### Calculated band gap, formation energy, effective hole mass and mean nearest-neighbour distance for crystals of four elements

The band gap, formation energy, effective hole mass and mean nearest-neighbour distance of 17 crystals of four elements were calculated with r2SCAN, using VASP 6.6.1, and are given in the table.

```
crystal      structure  band gap (eV)  formation energy (eV/atom)  hole mass (mₑ)  mean nearest-neighbour distance (Å)
YScGa4N6            Cm            3.1                     −1.0360           1.408                               1.9873
K6NbVSe8            R3            1.6                     −1.2786           1.199                               2.7077
KMgBiH6           P3m1            2.8                      0.0923           1.107                               1.9139
LiTa2AgO6         Cmmm            1.9                     −2.5527           0.974                               2.0792
YSc2AlO6           R32            4.1                     −3.5138           0.820                               1.9416
LiZrAlPd         F-43m            1.0                     −0.6877           0.765                               2.7442
TaNbBi2O8         P2/c            3.3                     −2.2488           0.691                               1.9370
Ba2SnPbS4         P2_1            1.8                     −1.5342           0.619                               2.7468
Li2ScSbS4         C2/m            1.3                     −1.3901           0.590                               2.6330
Zn3PbTe2Se2         Pm            0.9                     −0.5556           0.536                               2.5824
MgCdHgS3          P3m1            1.1                     −0.8730           0.425                               2.5009
Al2Ga2PN3           Pm            0.3                     −0.8164           0.423                               1.9674
Zn3Cd2Se4S         R3m            1.3                     −0.8050           0.372                               2.4538
ZnIn2TeSe3          Cm            1.1                     −0.6821           0.294                               2.5404
Cd5Hg3SeS7        P3m1            0.4                     −0.5634           0.240                               2.5613
SrCa2AsN        P4/mmm            0.7                     −1.2080           0.232                               2.6165
SrCaAsCl          Pmmm            0.5                     −1.8639           0.203                               2.9150
```

A larger effective hole mass generally goes with a larger band gap here, though not in every case. K6NbVSe8 and TaNbBi2O8 go against this: K6NbVSe8 has the larger effective hole mass (1.199 mₑ against 0.691 mₑ) but the smaller band gap (1.6 eV against 3.3 eV). Mean effective hole mass: 0.939 mₑ for the 3 crystals that contain scandium, 0.577 mₑ for the others. Effective hole mass is largest for YScGa4N6 (1.408 mₑ) and smallest for SrCaAsCl (0.203 mₑ).